Listed below are work function and density of states near the Fermi level of 14 films with (110) faces. Every value was calculated with r2SCAN using the unnamed plane-wave code. All structures come from an earlier relaxation with PBEsol, a different method.

| crystal | crystal structure | film | work function (eV) | DOS within 0.2 eV of the Fermi level (states/eV per atom) |
|---|---|---|---|---|
| BaSrCa8(110) | P4/m | 12.4 Å | 2.78 | 1.22 |
| NiW(110) | – | 9 Å, W at the surface | 4.40 | 0.81 |
| Al2NiRu(110) | P4/mmm | 8.4 Å | 4.84 | 0.48 |
| Sr3Zn4Sb4(110) | Immm | 6.6 Å | 3.07 | 0.29 |
| Zr2CN(110) | P4/mmm | 6.9 Å | 2.79 | 0.25 |
| Al5Cu3Ru2(110) | C2/m | 11.9 Å | 4.56 | 0.36 |
| V5S4(110) | I4/m | 12.5 Å | 3.56 | 0.83 |
| SrAg2(110) | Imma | 4.0 Å | 2.82 | 0.34 |
| Zn4NiCuPt2(110) | – | 9 Å, Cu at the surface | 4.86 | 0.29 |
| VNiPt(110) | Pmmm | 4.3 Å | 4.90 | 0.68 |
| W6Mo(110) | C2/m | 8.6 Å | 4.59 | 0.71 |
| Zn2NiPt(110) | Pmmm | 10.7 Å | 4.94 | 0.38 |
| Pd(110) | fcc | 21.9 Å | 4.80 | 2.00 |
| Mn2IrGe(110) | F-43m | 6.2 Å | 4.67 | 0.44 |

The density of states near the Fermi level does not follow the work function in any clear way across these crystals. Taking the 3 crystals that contain zinc as one group, their mean density of states near the Fermi level is 0.32 states/eV per atom, against 0.74 states/eV per atom for the rest.